Mean nearest-neighbour distance and density of crystals that contain sodium

We calculate the mean nearest-neighbour distance and density of 11 crystals that contain sodium. We use CHGNet 0.3.0 and run the calculations in the chgnet package. The table below shows the results. No calculation gives the mean atomic mass. We take it from the formula.

\begin{tabular}{lrrrr}
\hline
crystal & structure & mean nearest-neighbour distance (Å) & density (g/cm³) & mean atomic mass (u) \\
\hline
NaMoF6 & Fm-3m & 1.96 & 2.6 & 29.1 \\
NaMnO2 & P-1 & 2.07 & 4.0 & 27.5 \\
KNaNiF4 & I4mm & 2.14 & 3.2 & 28.1 \\
Na2IrO3 & C2/m & 2.14 & 6.8 & 47.7 \\
NaLaTiTaO6 & F-43m & 2.15 & 6.4 & 48.7 \\
Na5NiSO2 & P4/mmm & 2.21 & 2.3 & 26.4 \\
Na2BrF & Pmmn & 2.52 & 2.9 & 36.2 \\
NaS & P6\_3/mmc & 2.54 & 2.0 & 27.5 \\
Na2MnCl4 & Pbam & 2.62 & 2.5 & 34.7 \\
Na4AgCl5 & Immm & 2.82 & 2.8 & 37.7 \\
NaSbTeS & Pmm2 & 2.82 & 4.5 & 76.1 \\
\hline
\end{tabular}

The table shows a trend. The mean atomic mass is usually higher in crystals whose density is higher. An exception is NaMnO2 against Na2MnCl4: NaMnO2 has the higher density of the two (4.0 g/cm³ against 2.5 g/cm³), yet its mean atomic mass of 27.5 u is lower than that of Na2MnCl4 (34.7 u). The atoms of Na2MnCl4 are heavier, yet Na2MnCl4 is the less dense crystal. They take up more room: 23.154 Å³ per atom against 11.285 Å³ for NaMnO2. Density is mean atomic mass over volume per atom, so the larger volume decides the matter. Na2IrO3 has the highest density in the table, at 6.8 g/cm³. NaS has the lowest, at 2.0 g/cm³. The 4 crystals that contain oxygen have a mean density of 4.9 g/cm³. The others have a mean of 2.9 g/cm³.